The table that follows gathers 12 crystals of space group Pm-3m together with their volume per atom and bulk modulus. The values are not measured but calculated, with PBEsol as implemented in the unnamed plane-wave code.

```
crystal,volume per atom (Å³),bulk modulus (GPa)
Sr3ZnO,26.5,38
In4Se3S,23.9,60
In8Ag3Au,23.5,59
Si4GeSn3,20.7,79
Si4Ge3Sn,18.6,86
Cd4S3O,18.1,92
Pd3RuSi8,15.4,156
CoRu3Si8,14.2,186
Co3RuSi8,13.1,193
ZnCd3O4,12.2,152
ZrTa3C4,11.3,318
TiMo3N4,9.7,347
```

Looking down the table, I see that the crystals with a higher bulk modulus mostly show a smaller volume per atom. I note an exception in CoRu3Si8 and ZnCd3O4. Although CoRu3Si8 has a higher bulk modulus (186 GPa) than ZnCd3O4 (152 GPa), its volume per atom of 14.2 Å³ is larger than the 12.2 Å³ found for ZnCd3O4. No crystal in the table exceeds Sr3ZnO in volume per atom (26.5 Å³), and none falls below TiMo3N4 (9.7 Å³).